## Crystals of space group P-4m2 that contain nitrogen: calculated density, bulk modulus and lattice parameter a

Covered here: 6 crystals of space group P-4m2 that contain nitrogen, each with its density, bulk modulus and lattice parameter a as calculated by r2SCAN in the unnamed plane-wave code.

```
crystal,density (g/cm³),bulk modulus (GPa),a (Å)
B2PN,3.173,231,2.9021
InAlN2,5.514,173,3.2918
GaInN2,6.599,165,3.3407
Al2PN,2.775,130,3.4800
In2PN,5.635,94,3.8621
In2AsN,6.252,87,3.9774
```

Sorted by bulk modulus, the crystals fall in exactly the reverse order of that by lattice parameter a, without exception. In2AsN has the largest lattice parameter a in the table, at 3.9774 Å, and B2PN the smallest, at 2.9021 Å.